Calculations with PET-OMat-S+D3(BJ) in UPET gave the volume per atom and density of the 7 crystals of space group P-3m1 that contain oxygen listed here. The mean atomic mass was not a calculated result. It followed directly from the chemical formula.

```
crystal    mean atomic mass (u)  volume per atom (Å³)  density (g/cm³)
Nd2SeO2                      80                 19.27            6.883
Gd2SO2                       76                 16.89            7.443
LaLuAl2O6                    46                 12.30            6.263
LuYAl2O6                     41                 11.49            5.981
AlGaCu2O4                    36                 10.52            5.679
ZrP2H2O6                     23                 12.60            3.009
Mg2SiO4                      20                 10.47            3.187
```

Crystals with a higher density tended to have a higher mean atomic mass as well. An exception was Gd2SO2: its density of 7.443 g/cm³ was higher than the 6.883 g/cm³ of Nd2SeO2, yet its mean atomic mass, 76 u, was lower than that of Nd2SeO2, 80 u. Despite having heavier atoms, Nd2SeO2 was less dense than Gd2SO2. Each atom took up 19.27 Å³, against 16.89 Å³ for Gd2SO2, and this explained the result. Of the crystals listed, Gd2SO2 had the highest density, 7.443 g/cm³, and ZrP2H2O6 had the lowest density, 3.009 g/cm³.